## Crystals that contain potassium, with calculated band gaps

Using GPAW and RPBE, the band gaps were calculated for 9 crystals that contain potassium. The results are tabulated below. The geometries were taken from an earlier relaxation performed with LDA. The mean atomic mass is not a calculated result but follows directly from the chemical formula.

```
crystal     structure  mean atomic mass (u)  band gap (eV)
K3P          P6_3/mmc                 37.07            0.6
KLaTi2O6        Fm-3m                 36.97            1.9
K2SnBi2S6       P-31m                 73.38            1.2
K2SnBiAsS6         P3                 61.20            1.5
K2SnAs2S6         P-3                 49.01            1.4
CsK4             C2/m                 57.86            0.0
K2PtS2           Immm                 67.48            1.3
K3Bi         P6_3/mmc                 81.57            0.3
K3N          P6_3/mmc                 32.83            0.0
```

With mean atomic masses of 37.07 u and 36.97 u, K3P and KLaTi2O6 are nearly alike in this respect, but their band gaps, 0.6 eV and 1.9 eV, are clearly apart. Comparing the mean atomic mass with the band gap across the table reveals no consistent pattern. Band gaps calculated with RPBE are usually smaller than measured ones.